Crystals that contain tin: formation energy, effective electron mass and mean nearest-neighbour distance

The table below gives the formation energy, effective electron mass and mean nearest-neighbour distance of 19 crystals that contain tin. All values come from r2SCAN calculations carried out in VASP 6.6.1.

| crystal | structure | formation energy (eV/atom) | electron mass (mₑ) | mean nearest-neighbour distance (Å) |
|---|---|---|---|---|
| CsRbSnI5F | Imm2 | -1.46 | 0.311 | 2.934 |
| Cs2SnBr3Cl3 | R-3m | -1.67 | 0.493 | 2.795 |
| MgSnPbS3 | P3m1 | -0.85 | 0.309 | 2.792 |
| ZnSn2Pb3S6 | P4mm | -0.54 | 0.333 | 2.637 |
| Na2BeSnSe4 | I-42m | -0.86 | 0.232 | 2.447 |
| MgAg2SnS4 | Ama2 | -0.66 | 0.178 | 2.443 |
| NaBeAgSnSe4 | I-4 | -0.63 | 0.173 | 2.420 |
| Sr2Zr3SnO9 | P4/mmm | -3.24 | 0.855 | 2.243 |
| Sr2HfSnO6 | I4/m | -3.14 | 0.393 | 2.171 |
| SrSnO3 | Pnma | -2.52 | 0.359 | 2.155 |
| MgSnO3 | R32 | -2.38 | 0.291 | 2.040 |
| HfTi2SnO8 | Imm2 | -3.10 | 0.915 | 1.973 |
| SiSn3O8 | P2 | -2.06 | 0.244 | 1.897 |
| Zn4SiGeSn2N8 | P1 | -0.39 | 0.178 | 1.894 |
| MgSiSnO5 | Amm2 | -2.40 | 0.382 | 1.864 |
| SiGe2Sn3O12 | P2 | -1.81 | 0.430 | 1.760 |
| SnSiO4 | R3m | -2.18 | 0.587 | 1.703 |
| GaSnBO4 | Pnma | -2.12 | 0.786 | 1.650 |
| Si3SnO8 | P3 | -2.63 | 0.748 | 1.635 |

The table shows a general tendency for the effective electron mass to drop as the formation energy grows. One exception concerns Cs2SnBr3Cl3 and MgSnO3: Cs2SnBr3Cl3 has the higher formation energy, -1.67 eV/atom compared with -2.38 eV/atom, but its effective electron mass, 0.493 mₑ, is larger than the 0.291 mₑ of MgSnO3. A comparison of GaSnBO4 with Sr2HfSnO6 gives one more exception. The formation energy is higher for GaSnBO4 (-2.12 eV/atom) than for Sr2HfSnO6 (-3.14 eV/atom), but the effective electron mass is larger for GaSnBO4 (0.786 mₑ) than for Sr2HfSnO6 (0.393 mₑ). Sr2HfSnO6 and HfTi2SnO8 have nearly the same formation energy, -3.14 eV/atom and -3.10 eV/atom, yet their effective electron mass differs clearly: 0.393 mₑ against 0.915 mₑ.